This table collects r2SCAN0 results for the band gaps of 14 crystals of three elements. I performed the calculations with VASP 6.6.1. The structures used here had been relaxed beforehand with r2SCAN, a different method. Note on the mass column: these values follow from the formulas and were not computed.

\begin{tabular}{lrr}
\hline
crystal & mean atomic mass (u) & band gap (eV) \\
\hline
AlGa2Sb3 (I-4m2) & 88.6 & 1.76 \\
PtSnS4 (Imma) & 73.7 & 2.48 \\
CdSnP2 (P-4m2) & 73.3 & 1.52 \\
LiNbSe3 (R3c) & 67.4 & 1.96 \\
La2TiO5 (Pnma) & 50.7 & 6.24 \\
ZrSnO4 (Pnc2) & 45.7 & 5.97 \\
TiWO5 (Pm) & 44.5 & 3.42 \\
K2MnS2 (Ibam) & 39.5 & 3.98 \\
TiSnO4 (I-4m2) & 38.4 & 5.02 \\
TiSnO4 (Pmma) & 38.4 & 4.73 \\
Al4AsP3 (Amm2) & 34.5 & 2.90 \\
KNiF3 (cubic perovskite) & 31.0 & 7.31 \\
LiNbO3 (R3c) & 29.6 & 6.11 \\
KMgF3 (cubic perovskite) & 24.1 & 11.01 \\
\hline
\end{tabular}

In terms of band gap, KMgF3 (11.01 eV) and CdSnP2 (1.52 eV) mark the two ends of the set. Crystals with a larger band gap tend to have a lower mean atomic mass.

Compare La2TiO5 and Al4AsP3. The band gap of La2TiO5 is larger (6.24 eV against 2.90 eV), but its mean atomic mass is higher (50.7 u against 34.5 u), contrary to the tendency. I find a mean band gap of 7.43 eV for the 3 crystals that contain potassium, and of 3.83 eV for all others.